## Table of net spin moment per atom and density of states near the Fermi level for films that contain nickel

The table lists the net spin moment per atom and density of states near the Fermi level of 8 films that contain nickel, calculated with PBE in Quantum ESPRESSO 7.5. The geometries come from a prior relaxation with PBEsol.

```
crystal         crystal structure                     film  net moment per atom (μB)  DOS within 0.2 eV of the Fermi level (states/eV per atom)
AlCoNi(11-20)                P3m1                    6.5 Å                       0.5                                                       1.07
FeNiPt2(110)                 Pmmm                    8.6 Å                       1.1                                                       1.06
FeNi3Pt(100)                    –   7 Å, Pt at the surface                       1.0                                                       1.10
Fe3Ni(111)                      –   8 Å, Fe at the surface                       2.1                                                       1.15
NiRh4(110)                      –  13 Å, Ni at the surface                       0.0                                                       1.56
FeNiAs2(11-20)                  –   7 Å, Fe at the surface                       0.4                                                       0.76
NiPt2(0001)                     –  13 Å, Pt at the surface                       0.5                                                       1.45
FeCoNi(11-20)                P3m1                    6.1 Å                       1.7                                                       1.19
```

Of all entries, Fe3Ni(111) has the largest net spin moment per atom, at 2.1 μB, and NiRh4(110) the smallest net spin moment per atom, at 0.0 μB. No clear trend connects net spin moment per atom with density of states near the Fermi level in this set.